For 6 crystals that contain nitrogen, the minimum direct gaps were calculated with PBE using FLEUR, and the results are given in the table. The crystal structures had previously been relaxed with rev-vdW-DF2. The mean atomic mass listed in the table is obtained from the formula alone, not from the calculations.

\begin{tabular}{lrr}
\hline
crystal & mean atomic mass (u) & minimum direct gap (eV) \\
\hline
BN (P6\_3/mmc) & 12.4 & 3.54 \\
BN (Fmm2) & 12.4 & 4.49 \\
BN (P-6m2) & 12.4 & 4.42 \\
AlB2N3 (Cm) & 15.1 & 3.51 \\
CaInH2N (P-6m2) & 34.2 & 0.62 \\
GaN (P6\_3/mmc) & 41.9 & 1.69 \\
\hline
\end{tabular}

The minimum direct gap is largest for BN (Fmm2) (4.49 eV) and smallest for CaInH2N (0.62 eV). In most cases, the minimum direct gap is smaller where the mean atomic mass is higher. An exception to this tendency is provided by GaN and CaInH2N: GaN has the higher mean atomic mass of the two (41.9 u against 34.2 u), yet its minimum direct gap (1.69 eV) is larger than that of CaInH2N (0.62 eV).